### Table of mean nearest-neighbour distance and Poisson's ratio for elemental crystals

This table covers 7 elemental crystals. For each one it gives the mean nearest-neighbour distance and Poisson's ratio. We calculated these with MS2, using VASP.

\begin{tabular}{lrr}
\hline
crystal & mean nearest-neighbour distance (Å) & Poisson's ratio \\
\hline
Te (P3\_121) & 2.87 & 0.188 \\
W (bcc) & 2.73 & 0.289 \\
Mo (bcc) & 2.73 & 0.293 \\
Cu (fcc) & 2.51 & 0.337 \\
Pt (fcc) & 2.76 & 0.405 \\
V (bcc) & 2.57 & 0.434 \\
Au (fcc) & 2.88 & 0.435 \\
\hline
\end{tabular}

Of all the crystals, Au has the highest Poisson's ratio (0.435). Te has the lowest Poisson's ratio (0.188). There is no clear trend between Poisson's ratio and mean nearest-neighbour distance in this set of crystals.